The table lists electron affinity and band gap for 6 films with (010) faces. We compute every value with vdW-DF-cx, running SIESTA. We don't relax the structures in these runs. That step uses r2SCAN, a different method, and happens first.

| crystal | crystal structure | film | electron affinity (eV) | band gap (eV) |
|---|---|---|---|---|
| Al3InN4(010) | Cm | 8.0 Å | 3.76 | 1.62 |
| GeSnSb2Te5(010) | Cm | 6.2 Å | 3.72 | 0.86 |
| CuAgS(010) | Cmcm | 13.4 Å | 4.56 | 0.45 |
| Na2SeO4(010) | Fddd | 12.9 Å | 3.56 | 3.25 |
| GeSn2N4(010) | P2_1/m | 6.6 Å | 5.29 | 0.42 |
| Sc4AlGaN6(010) | C2/m | 9.2 Å | 2.08 | 1.15 |

If we compare any two crystals, the one with the larger electron affinity most often has the smaller band gap. Compare Al3InN4(010) with GeSnSb2Te5(010). With 3.76 eV against 3.72 eV, Al3InN4(010) has the larger electron affinity, yet its band gap of 1.62 eV comes out larger than the 0.86 eV we find for GeSnSb2Te5(010). GeSn2N4(010) has the largest electron affinity in the table, 5.29 eV, and Sc4AlGaN6(010) has the smallest, 2.08 eV.